## Exercise: volume per atom, formation energy and density across crystals of space group R32

The table below lists the calculated volume per atom, formation energy and density of 14 crystals of space group R32, obtained with PBE in VASP. Only the mean atomic mass was obtained without calculation, simply from the formula.

| crystal | mean atomic mass (u) | volume per atom (Å³) | formation energy (eV/atom) | density (g/cm³) |
|---|---|---|---|---|
| CaTiAl2O6 | 24 | 9.9 | −2.874 | 3.97 |
| GdGa3B4O12 | 30 | 10.0 | −2.361 | 4.98 |
| ZrTi2PbO6 | 49 | 12.1 | −2.504 | 6.71 |
| Sc2TiBiO6 | 44 | 12.9 | −2.594 | 5.70 |
| Sc2TiPbO6 | 44 | 13.1 | −2.687 | 5.57 |
| SrGeO3 | 42 | 13.2 | −1.961 | 5.22 |
| CdSnO3 | 56 | 13.5 | −1.384 | 6.87 |
| Sc2PbB2O7 | 36 | 17.2 | −2.631 | 3.47 |
| ZrHf2S3 | 91 | 17.4 | −1.554 | 8.65 |
| AlGaS3 | 39 | 18.1 | −0.749 | 3.53 |
| Pt6TeSe5 | 141 | 19.9 | −0.089 | 11.76 |
| Zr5Be | 78 | 21.1 | 0.114 | 6.09 |
| Pb5As | 185 | 29.6 | 0.076 | 10.39 |
| K3ZnHg2Sb3 | 105 | 35.6 | −0.368 | 4.91 |

Next, set volume per atom against formation energy. On the whole, the crystals with a larger volume per atom are those with a higher formation energy. Against the tendency, Sc2TiPbO6 combines a larger volume per atom than GdGa3B4O12 (13.1 Å³ against 10.0 Å³) with a formation energy that is lower (−2.687 eV/atom against −2.361 eV/atom). Averaged over the 8 crystals that contain oxygen, the volume per atom comes to 12.7 Å³, compared with 23.6 Å³ for the rest. Reading down the column, K3ZnHg2Sb3 has the largest volume per atom, 35.6 Å³, and CaTiAl2O6 the smallest, 9.9 Å³.

Usually the volumes obtained with PBE are slightly too large, and the densities accordingly slightly too low. Not all of the crystals here need be makeable, and calculations of this kind cannot settle that. Some exist only on paper.